Calculated density, volume per atom and Fermi velocity for 9 crystals of two elements. Method PBE+D3, program GPAW. The mean atomic mass column comes from the formula, not from the calculations.

<table>
<tr><th>crystal</th><th>density (g/cm³)</th><th>volume per atom (Å³)</th><th>mean Fermi velocity (×10⁵ m/s)</th><th>mean atomic mass (u)</th></tr>
<tr><td>ZnAu (R-3m)</td><td>13.72</td><td>15.9</td><td>11.01</td><td>131</td></tr>
<tr><td>BaSi (Cmcm)</td><td>4.47</td><td>30.7</td><td>3.32</td><td>83</td></tr>
<tr><td>CuSe (P4/nmm)</td><td>6.50</td><td>18.2</td><td>4.64</td><td>71</td></tr>
<tr><td>BiSb (rock salt)</td><td>8.60</td><td>31.9</td><td>6.78</td><td>165</td></tr>
<tr><td>BaGe (Cmcm)</td><td>5.36</td><td>32.5</td><td>3.60</td><td>105</td></tr>
<tr><td>AuSn2 (fluorite)</td><td>9.53</td><td>25.2</td><td>9.54</td><td>145</td></tr>
<tr><td>ZnCu (R-3m)</td><td>8.61</td><td>12.4</td><td>11.62</td><td>64</td></tr>
<tr><td>GaAs (NiAs type)</td><td>6.20</td><td>19.4</td><td>8.20</td><td>72</td></tr>
<tr><td>LaMg3 (Fm-3m)</td><td>3.43</td><td>25.7</td><td>5.42</td><td>53</td></tr>
</table>

Where the Fermi velocity is higher, the density is mostly higher too. LaMg3 and BaGe go against the trend. Fermi velocity: 5.42 ×10⁵ m/s and 3.60 ×10⁵ m/s. Density: 3.43 g/cm³ and 5.36 g/cm³, so the density of LaMg3 is lower. The highest Fermi velocity belongs to ZnCu (11.62 ×10⁵ m/s) and the lowest to BaSi (3.32 ×10⁵ m/s).